Calculated density, lattice parameter c and density of states near the Fermi level for crystals of the NiAs type

Calculations with optB88-vdW in CP2K gave the density, lattice parameter c and density of states near the Fermi level for 10 crystals of the NiAs type, which are tabulated below.

```
crystal,density (g/cm³),c (Å),DOS within 0.2 eV of the Fermi level (states/eV per atom)
GaP,4.7,6.22,0.41
TcN,9.5,5.72,0.65
SiGe,4.3,5.96,0.39
PdGe,8.4,5.87,0.43
NbS,6.6,6.69,0.71
MoN,8.8,5.57,0.88
TaN,15.0,5.89,0.26
AuBi,12.5,5.65,0.43
MoC,8.6,5.47,0.37
AuSi,10.0,5.58,0.37
```

Within this set of crystals, the density showed no clear dependence on the density of states near the Fermi level.